### Crystals of space group I4/mmm that contain germanium: Fermi velocity and mean nearest-neighbour distance

The table below gives the Fermi velocity and mean nearest-neighbour distance of 8 crystals of space group I4/mmm that contain germanium, calculated with PBE in VASP 6.6.1.

| crystal | mean Fermi velocity (×10⁵ m/s) | mean nearest-neighbour distance (Å) |
|---|---|---|
| MoGe2 | 3.878 | 2.69 |
| W2Ge | 3.989 | 2.73 |
| TiGe2 | 4.232 | 2.77 |
| WGe2 | 4.564 | 2.70 |
| TaGe2 | 7.739 | 2.78 |
| CaGe2 | 8.650 | 2.87 |
| Ge2Sn | 11.583 | 2.94 |
| Zn3Ge | 12.435 | 2.85 |

At 2.94 Å, the mean nearest-neighbour distance of Ge2Sn exceeds that of every other entry, and at 2.69 Å, the mean nearest-neighbour distance of MoGe2 is below all the rest. There is a general tendency for the mean nearest-neighbour distance to be larger where the Fermi velocity is higher, although the pattern is not strict. WGe2 and W2Ge illustrate an exception: the Fermi velocity of WGe2 (4.564 ×10⁵ m/s) is higher than that of W2Ge (3.989 ×10⁵ m/s), but the mean nearest-neighbour distance of WGe2 (2.70 Å) is smaller than that of W2Ge (2.73 Å).